The energy of the first bright exciton and exciton binding energy of crystals of space group R3m

Using VASP 6.6.1 and HSE06+BSE, we calculated the energy of the first bright exciton and exciton binding energy for 7 crystals of space group R3m, and the table shows the results. The crystal structures were relaxed beforehand with r2SCAN, a different method from the one used for these values. The average atomic mass comes from the chemical formula rather than from the calculations.

| crystal | first bright exciton (eV) | binding energy of the lowest direct exciton (eV) | mean atomic mass (u) |
|---|---|---|---|
| Ba3TaNbO8 | 5.1 | 1.17 | 63 |
| ScZnGaO4 | 3.8 | 0.44 | 35 |
| VGa3O7 | 3.8 | 1.63 | 34 |
| CuCSN | 3.5 | 0.32 | 30 |
| AgCSN | 3.1 | 0.71 | 41 |
| Li3TaSe3S | 2.6 | 1.65 | 59 |
| Na3TaSe3S | 1.9 | 2.35 | 65 |

The exciton binding energy generally follows the mean atomic mass. Crystals with a higher mean atomic mass mostly show a larger exciton binding energy, even if not all of them do. Not every crystal fits. AgCSN has a mean atomic mass of 41 u and VGa3O7 one of 34 u, so the mean atomic mass of AgCSN is higher. Yet the exciton binding energy of AgCSN is smaller: 0.71 eV against 1.63 eV. Averaged over the 3 crystals that contain tantalum, the exciton binding energy is 1.72 eV. Averaged over all the others, it is 0.77 eV. Of all the crystals here, Na3TaSe3S has the largest exciton binding energy (2.35 eV) and CuCSN the smallest (0.32 eV).